This table lists the density, band gap and mean nearest-neighbour distance of 8 crystals of space group P-62m that contain selenium, which I calculated with PBEsol in GPAW. The mean atomic mass follows from the chemical formula alone, so it is not a computed result.

```json
[
  {"crystal": "K5CuSe3", "mean atomic mass (u)": 55, "density (g/cm³)": 2.6, "band gap (eV)": 0.628, "mean nearest-neighbour distance (Å)": 2.859},
  {"crystal": "Na5LiSe6", "mean atomic mass (u)": 50, "density (g/cm³)": 3.4, "band gap (eV)": 0.000, "mean nearest-neighbour distance (Å)": 2.704},
  {"crystal": "K5LiSe3", "mean atomic mass (u)": 49, "density (g/cm³)": 2.4, "band gap (eV)": 1.414, "mean nearest-neighbour distance (Å)": 2.912},
  {"crystal": "LiY3Se2S3", "mean atomic mass (u)": 59, "density (g/cm³)": 2.9, "band gap (eV)": 2.142, "mean nearest-neighbour distance (Å)": 2.483},
  {"crystal": "K5AgSe3", "mean atomic mass (u)": 60, "density (g/cm³)": 2.8, "band gap (eV)": 1.051, "mean nearest-neighbour distance (Å)": 2.953},
  {"crystal": "Cr3Ag2TeSe6", "mean atomic mass (u)": 81, "density (g/cm³)": 7.1, "band gap (eV)": 0.000, "mean nearest-neighbour distance (Å)": 2.476},
  {"crystal": "Zr6TeSe5", "mean atomic mass (u)": 89, "density (g/cm³)": 7.5, "band gap (eV)": 0.000, "mean nearest-neighbour distance (Å)": 2.720},
  {"crystal": "K5NaSe3", "mean atomic mass (u)": 51, "density (g/cm³)": 2.4, "band gap (eV)": 1.170, "mean nearest-neighbour distance (Å)": 3.052}
]
```

On the whole, a larger band gap goes with a lower density in this table. Compare LiY3Se2S3 with K5CuSe3. With 2.142 eV against 0.628 eV, LiY3Se2S3 has a larger band gap, yet its density of 2.9 g/cm³ is higher than the 2.6 g/cm³ of K5CuSe3.